For 7 crystals of space group P-6m2, the volume per atom and density given below were calculated with PBE, using VASP. Unlike the other columns, the mean atomic mass is obtained directly from the formula and not from the calculations.

```
crystal,volume per atom (Å³),density (g/cm³),mean atomic mass (u)
Zr2TeSe,22.0,7.3,97.25
Hf2C,16.7,12.2,123.00
AlGa2,18.1,5.1,55.48
Si3Cl2,22.6,2.3,31.03
Mo3Si,15.3,8.6,78.98
GaGeO4,12.0,4.7,34.39
AlIn3N2,22.1,5.0,66.58
```

Hf2C has the highest density in the table, 12.2 g/cm³. The lowest value, 2.3 g/cm³, belongs to Si3Cl2. Where the mean atomic mass is higher, the density is mostly higher too. Contrary to this tendency, the density of Zr2TeSe (7.3 g/cm³) is lower than that of Mo3Si (8.6 g/cm³), even though the mean atomic mass of Zr2TeSe (97.25 u) is higher than that of Mo3Si (78.98 u). Although its atoms are heavier, Zr2TeSe is the less dense of the two because they occupy more space, with a volume per atom of 22.0 Å³ against 15.3 Å³ for Mo3Si.

Volumes calculated with PBE tend to exceed measured values by a small amount, so the resulting densities are somewhat low.